Calculated gap between filled and empty levels and maximum atomic spin moment of point defects in crystals that contain manganese

This table collects the calculated gap between filled and empty levels and maximum atomic spin moment of 10 point defects in crystals that contain manganese. All values come from HSE06 calculations carried out in the unnamed plane-wave code. All crystal structures were relaxed beforehand with PBE.

| crystal | crystal structure | defect | gap between filled and empty levels (eV) | max. spin moment of an atom (μB) |
|---|---|---|---|---|
| Li2MgMn3O8 | R-3m | V-doped, cell of 28 atoms | 2.1 | 2.7 |
| SrMn2O4 | I4_1/a | Zn-doped, cell of 28 atoms | 0.6 | 3.2 |
| Ba2MnO3 | C2/c | Ba vacancy (site 1 of 2), cell of 23 atoms | 1.4 | 3.8 |
| Mn5O8 | C2/m | W-doped, cell of 26 atoms | 1.0 | 3.9 |
| MnZnO2 | P1 | O vacancy (site 3 of 4), cell of 31 atoms | 2.4 | 4.0 |
| Mn3O4 | I4_1/amd | N-doped, cell of 28 atoms | 1.5 | 4.0 |
| V2MnFeO7 | C2 | O vacancy (site 2 of 4), cell of 32 atoms | 0.8 | 4.1 |
| Mn2NiO3 | P-3m1 | O interstitial, cell of 49 atoms | 2.0 | 4.2 |
| V2Mn2O7 | C2/m | V vacancy, cell of 32 atoms | 2.4 | 4.2 |
| TiMn2SnO6 | R3 | Bi-doped, cell of 40 atoms | 0.3 | 4.2 |

No clear pattern links the gap between filled and empty levels to the maximum atomic spin moment in these data.